The table lists density, mean nearest-neighbour distance and net spin moment per atom for 10 crystals that contain platinum, calculated at the PBE level with VASP. The formula alone fixes the mean atomic mass, so this column is not a computed result. Densities here are likely slightly too low, because PBE usually gives volumes slightly larger than measured.

| crystal | structure | mean atomic mass (u) | density (g/cm³) | mean nearest-neighbour distance (Å) | net moment per atom (μB) |
|---|---|---|---|---|---|
| AgPtRu4 | P4/mmm | 118 | 10.6 | 2.557 | 0.477 |
| Al4Co2NiPt | Amm2 | 60 | 7.9 | 2.507 | 0.222 |
| Fe3CoPt4 | C2/m | 126 | 15.0 | 2.674 | 1.544 |
| FePd2Pt3 | Pmmm | 142 | 15.8 | 2.721 | 0.660 |
| Mn4Ni5Pt | P4/mmm | 71 | 9.4 | 2.503 | 1.710 |
| MnFeCoPt | Amm2 | 91 | 11.4 | 2.526 | 2.198 |
| NiPt2 | fluorite | 150 | 15.6 | 2.496 | 0.584 |
| FePt2 | I4/mmm | 149 | 17.0 | 2.662 | 1.198 |
| FeNi2Pt | C2/m | 92 | 12.2 | 2.556 | 1.117 |
| Fe2PdPt | Pmmm | 103 | 12.3 | 2.687 | 1.648 |

In this set, mean atomic masses and net spin moments per atom vary without any clear connection. The 6 crystals that contain iron have a mean net spin moment per atom of 1.394 μB, the others one of 0.748 μB.